**Crystals with the bcc structure: lattice parameter a and density**

For 10 crystals with the bcc structure, the lattice parameter a and density were calculated with RPBE using VASP. The results are collected in the following table.

```
crystal	a (Å)	density (g/cm³)
Nb	3.33	8.4
Sn	3.85	6.9
Bi	4.02	10.7
Ni	2.82	8.7
W	3.20	18.6
K	5.44	0.8
Co	2.79	9.1
B	2.32	2.9
Pb	4.05	10.4
La	4.31	5.8
```

Among the entries, K has the largest lattice parameter a, at 5.44 Å, and B has the smallest lattice parameter a, at 2.32 Å. For the crystals considered here, the lattice parameter a and the density vary largely independently of each other.